The table lists the maximum zone-centre phonon frequency without LO shift, minimum optical phonon frequency and volume per atom of 7 crystals of space group Cm that contain tellurium, calculated with MACE-MPA-0 in MACE.

| crystal | max. phonon at Γ, no LO shift (cm⁻¹) | min. optical phonon at Γ (cm⁻¹) | volume per atom (Å³) |
|---|---|---|---|
| Cd4HgTe3S2 | 253 | 19.4 | 32.28 |
| MgZn5Te6 | 254 | 40.7 | 30.72 |
| Ag2As2Te3S3 | 336 | 13.1 | 30.13 |
| Mg2ZnCdTe4 | 247 | 31.7 | 34.02 |
| Ge2BiSbTe5 | 156 | -73.7 | 33.15 |
| Cd2Hg3Te3Se2 | 159 | 24.3 | 34.31 |
| MnHg5Te4Se2 | 185 | 23.2 | 34.04 |

Of all entries, Cd2Hg3Te3Se2 has the largest volume per atom, 34.31 Å³, and Ag2As2Te3S3 the smallest, 30.13 Å³. The volume per atom generally runs against the maximum zone-centre phonon frequency without LO shift: a higher maximum zone-centre phonon frequency without LO shift mostly comes with a smaller volume per atom. MnHg5Te4Se2 has a higher maximum zone-centre phonon frequency without LO shift than Ge2BiSbTe5 (185 cm⁻¹ against 156 cm⁻¹), yet its volume per atom is larger: 34.04 Å³ against 33.15 Å³. A mean volume per atom of 33.54 Å³ holds for the 3 crystals that contain mercury, and a mean of 32.01 Å³ for all others. The phonon frequencies below follow the usual convention: imaginary values are written with a negative sign. Where one appears, the structure is not stable in this form. It is not clear from calculations of this kind whether all of these crystals can be made. Some are known only on paper.